Calculated with rev-vdW-DF2 in CP2K, the mean nearest-neighbour distances of 13 crystals that contain hafnium are collected in the table below. The column of mean atomic mass needs no calculation, since it follows from the formula.

```
crystal             mean nearest-neighbour distance (Å)  mean atomic mass (u)
HfSiC2 (Pmm2)                                      1.83                 57.65
ZrHfPdSi (Pm)                                      2.65                101.05
HfRh3Ir3As4 (Amm2)                                 2.48                123.96
HfMoCN (P3m1)                                      2.19                 75.11
HfSnO4 (Cmmm)                                      2.08                 60.20
HfTa2Si2Ge4 (P2)                                   2.65                 98.56
HfMoS4 (C2/m)                                      2.47                 67.11
Hf4Nb3C7 (C2/m)                                    2.27                 76.91
HfTaNbC3 (P3m1)                                    2.24                 81.40
ZrHf2C3 (P-3m1)                                    2.32                 80.71
ScHfCu2 (P4/mmm)                                   2.79                 87.63
HfP (NiAs type)                                    2.64                104.73
ZrHfN2 (I4_1/amd)                                  2.24                 74.43
```

Of all entries, ScHfCu2 shows the largest mean nearest-neighbour distance and HfSiC2 the smallest, with 2.79 Å and 1.83 Å respectively. Crystals with a larger mean nearest-neighbour distance mostly have a higher mean atomic mass as well.

Compare ScHfCu2 and HfRh3Ir3As4. Although the mean nearest-neighbour distance of ScHfCu2 is larger (2.79 Å against 2.48 Å), its mean atomic mass (87.63 u) is lower than the 123.96 u of HfRh3Ir3As4. A further case runs counter to this pattern. Of the two, HfMoS4 has the larger mean nearest-neighbour distance (2.47 Å, against 2.24 Å for HfTaNbC3), and still its mean atomic mass is lower, with 67.11 u compared with 81.40 u. HfRh3Ir3As4 and HfMoS4 have nearly the same mean nearest-neighbour distance (2.48 Å and 2.47 Å) but clearly different mean atomic masses: 123.96 u and 67.11 u.